Results for crystals that contain ruthenium: maximum atomic spin moment, density and density of states near the Fermi level

The values below were calculated, not measured. They cover maximum atomic spin moment, density and density of states near the Fermi level for 14 crystals that contain ruthenium and were obtained with PBE in VASP 6.6.1. As is usual for PBE, the volumes were expected to be slightly larger than measured and the densities slightly lower.

```
crystal,structure,max. spin moment of an atom (μB),density (g/cm³),DOS within 0.2 eV of the Fermi level (states/eV per atom)
BaLaRu2O6,Fm-3m,1.1,7.4,0.6
MgRuO3,R-3,1.5,5.3,0.4
LaRu2BiO6,R3,0.8,8.5,0.6
CoCuRu,I4mm,0.5,10.1,1.2
FeRuBi2O6,C2/m,3.3,8.7,0.5
TaRuC2,P4/mmm,0.4,11.9,0.7
Al2RuBiO6,R3,0.8,7.1,0.4
ZrRuPb2O6,C2/m,1.4,8.6,0.3
AlRuBi2O6,Pmm2,0.8,8.6,0.3
CoRu4,P-3m1,1.5,11.6,0.9
RuBiO3,cubic perovskite,0.8,9.4,0.7
Pd3Ru3Si2Ge,P-6,0.3,9.5,0.9
FeRu,Cmmm,2.6,9.9,1.3
CoRu2Mo,P-6m2,1.3,10.8,1.1
```

Sorting by maximum atomic spin moment gave no clear order in density. Of the crystals listed, FeRuBi2O6 had the largest maximum atomic spin moment, 3.3 μB, and Pd3Ru3Si2Ge the smallest maximum atomic spin moment, 0.3 μB.